# Net spin moments per atom for a set of crystals of three elements

HSE06 calculations in the unnamed code gave the net spin moments per atom listed here for 6 crystals of three elements. All structures had been relaxed with PBEsol first. No calculation is needed for the mean atomic mass: the formula gives it.

| crystal | mean atomic mass (u) | net moment per atom (μB) |
|---|---|---|
| Ca3VO4 (Pm-3m) | 29.4 | 0.0 |
| Mn2NCl (Cm) | 39.8 | 0.0 |
| GaCuO2 (P3m1) | 41.3 | 0.0 |
| Al3FeNi4 (Cmmm) | 46.4 | 0.6 |
| Mn4Si3Ge (R3) | 47.1 | 1.1 |
| GdNbO4 (I4_1/a) | 52.4 | 1.2 |

With mean atomic mass 46.4 u for Al3FeNi4 and 47.1 u for Mn4Si3Ge, the two are close, yet their net spin moments per atom differ clearly: 0.6 μB against 1.1 μB. Crystals with a higher mean atomic mass mostly have a larger net spin moment per atom as well.